# Calculated change in volume per atom and density of states near the Fermi level of point defects in crystals that contain platinum

Calculated values (rVV10, the unnamed code) of the change in volume per atom and density of states near the Fermi level are tabulated for 13 point defects in crystals that contain platinum.

| crystal | crystal structure | defect | change in volume (%) | DOS within 0.4 eV of the Fermi level (states/eV per atom) |
|---|---|---|---|---|
| PtMoTe4 | P-6m2 | Nb-doped, cell of 24 atoms | 0.4 | 0.462 |
| PtSe2 | CdI2 type | Sc-doped, cell of 27 atoms | 3.5 | 0.272 |
| HfPtTe2Se2 | P3m1 | Bi-doped, cell of 24 atoms | −0.2 | 0.364 |
| Pt5Se8S2 | Cm | Cr-doped, cell of 30 atoms | −0.3 | 0.225 |
| VPt3S8 | P-3m1 | Fe-doped, cell of 36 atoms | −1.8 | 0.412 |
| PdPt5Se12 | C2/m | As-doped, cell of 36 atoms | −0.7 | 0.267 |
| TaPt3Se4S4 | P3m1 | Te-doped, cell of 36 atoms | 1.5 | 0.275 |
| TiNb2PtS8 | P3m1 | W-doped, cell of 48 atoms | −0.3 | 0.399 |
| Pt5Te2Se8 | C2/m | Cl-doped, cell of 30 atoms | 0.2 | 0.371 |
| ZrPtTeS3 | P3m1 | 3.7% As | 0.1 | 0.315 |
| PtSnSe4 | P-3m1 | Cr-doped, cell of 24 atoms | −0.6 | 0.296 |
| TiPt2SnSe8 | P3m1 | Al-doped, cell of 48 atoms | −1.8 | 0.326 |
| Zr3PtTe4S4 | Pm | As-doped, cell of 24 atoms | 0.1 | 0.307 |

In this set, the density of states near the Fermi level and the change in volume per atom appear unrelated.